## Computed density of states near the Fermi level and maximum atomic spin moment of point defects in crystals that contain iron

We run VASP with LDA on 16 point defects in crystals that contain iron and report their calculated density of states near the Fermi level and maximum atomic spin moment in the table. A relaxation with PBEsol precedes these calculations and fixes the structures.

| crystal | crystal structure | defect | DOS within 0.4 eV of the Fermi level (states/eV per atom) | max. spin moment of an atom (μB) |
|---|---|---|---|---|
| ZrFe2 | cubic Laves | 25% Ta | 1.31 | 1.22 |
| FeNi | R-3m | Ni vacancy, cell of 31 atoms | 1.31 | 2.29 |
| YFe3 | R-3m | 11.1% Co | 1.22 | 1.82 |
| FeCoPt2 | Cmmm | 25% Ni | 1.16 | 2.80 |
| FePd3 | Cu3Au type | Au-doped, cell of 32 atoms | 1.16 | 3.11 |
| MnFe3Ni12 | P4/mmm | middle pair of Co dopants, cell of 16 atoms | 1.08 | 2.73 |
| Fe2Ni3Pt3 | Pmm2 | 16.7% Pd | 1.05 | 2.93 |
| FeNi3 | Cu3Au type | Hf-doped, cell of 32 atoms | 1.04 | 2.73 |
| MnFeNi4Pd2 | Pm | 25% Pt | 1.00 | 3.45 |
| Hf6Ga2Fe | P-62m | Fe-on-Hf antisite (13-fold site), cell of 27 atoms | 1.00 | 2.00 |
| FeBi2 | I4/mcm | Sn-doped, cell of 24 atoms | 0.99 | 2.21 |
| Fe3Sn | Fm-3m | Fe-on-Sn antisite, cell of 32 atoms | 0.98 | 2.54 |
| Fe2Co3Cu3 | P4mm | 16.7% Zn | 0.96 | 2.50 |
| MnFe2NiB2 | Fmm2 | Cu-doped, cell of 36 atoms | 0.90 | 1.92 |
| Fe11Si5 | Pm-3m | Ni-doped, cell of 32 atoms | 0.84 | 2.46 |
| Li2Fe2AsP | Cmm2 | Fe-on-P antisite, +1% biaxial strain in the (110) plane, cell of 24 atoms | 0.67 | 2.51 |

Sorting by the maximum atomic spin moment leaves the density of states near the Fermi level without any clear pattern. The maximum atomic spin moment barely separates the Fe-on-Sn antisite in Fe3Sn (2.54 μB) from the Fe-on-P antisite in Li2Fe2AsP (2.51 μB), yet their density of states near the Fermi level differs clearly, at 0.98 states/eV per atom and 0.67 states/eV per atom. The maximum atomic spin moment ranges from 1.22 μB for ZrFe2 with 25% Ta to 3.45 μB for MnFeNi4Pd2 with 25% Pt.